The table gives calculated values for 12 crystals of space group P3m1. It shows the effective hole mass, effective electron mass and minimum direct gap. We used PBEsol in GPAW 26.7.0 for all of them. The relaxation of the structures was done beforehand, with PBE.

```
crystal      hole mass (mₑ)  electron mass (mₑ)  minimum direct gap (eV)
ZrHfTiO6                0.7                1.85                    1.959
MgZn3Se4                0.3                0.10                    1.228
AlInP2                  0.3                0.38                    1.094
Y3Sc2InN6               0.6                0.33                    0.986
AlGaInP3                0.2                0.11                    0.968
MgZnCdTe3               0.2                0.09                    0.901
Zn3CdTe4                0.2                0.07                    0.683
Al5GaSb6                0.1                0.06                    0.551
ZnCd3Se4                0.1                0.05                    0.433
Al4SbAs2P               0.3                0.16                    0.394
ZnCdHgS3                0.2                0.06                    0.345
MgCd3Te2Se2             0.2                0.06                    0.335
```

The effective electron mass and the minimum direct gap tend to rise together. A crystal with a larger effective electron mass usually has a larger minimum direct gap too. An exception is Al4SbAs2P. Its effective electron mass is larger than that of MgZnCdTe3, at 0.16 mₑ against 0.09 mₑ. Its minimum direct gap is smaller, though, at 0.394 eV against 0.901 eV. One more exception is Y3Sc2InN6 compared with MgZn3Se4. Its effective electron mass is larger, 0.33 mₑ against 0.10 mₑ. Its minimum direct gap is smaller, 0.986 eV against 1.228 eV. In the table, the minimum direct gap ranges from 0.335 eV for MgCd3Te2Se2 to 1.959 eV for ZrHfTiO6. So ZrHfTiO6 has the largest minimum direct gap and MgCd3Te2Se2 the smallest minimum direct gap.